A worked example: minimum optical phonon frequency and transverse speed of sound in crystals that contain antimony

We calculated the minimum optical phonon frequency and transverse speed of sound of 7 crystals that contain antimony with rev-vdW-DF2, running the calculations in CP2K. The table gathers the results.

| crystal | structure | min. optical phonon at Γ (cm⁻¹) | transverse speed of sound (km/s) |
|---|---|---|---|
| K2Pb2SbP | P3m1 | 30.5 | 1.6 |
| K2Sn2SbP | P3m1 | 38.0 | 2.0 |
| InBSbN | P3m1 | 64.4 | 2.6 |
| Al3SbAs2 | Imm2 | 74.3 | 3.1 |
| BaLiSb | P-6m2 | 77.2 | 2.2 |
| RuSb2 | Pnnm | 88.0 | 3.0 |
| RuSbAs | Pmn2_1 | 93.9 | 3.2 |

A crystal with a higher minimum optical phonon frequency will, more often than not, also have a higher transverse speed of sound. The trend breaks for BaLiSb and InBSbN: BaLiSb has a higher minimum optical phonon frequency (77.2 cm⁻¹, against 64.4 cm⁻¹ for InBSbN), but the transverse speed of sound of BaLiSb is lower, at 2.2 km/s against 2.6 km/s. Of all the crystals listed, RuSbAs has the highest minimum optical phonon frequency and K2Pb2SbP the lowest minimum optical phonon frequency, with 93.9 cm⁻¹ and 30.5 cm⁻¹.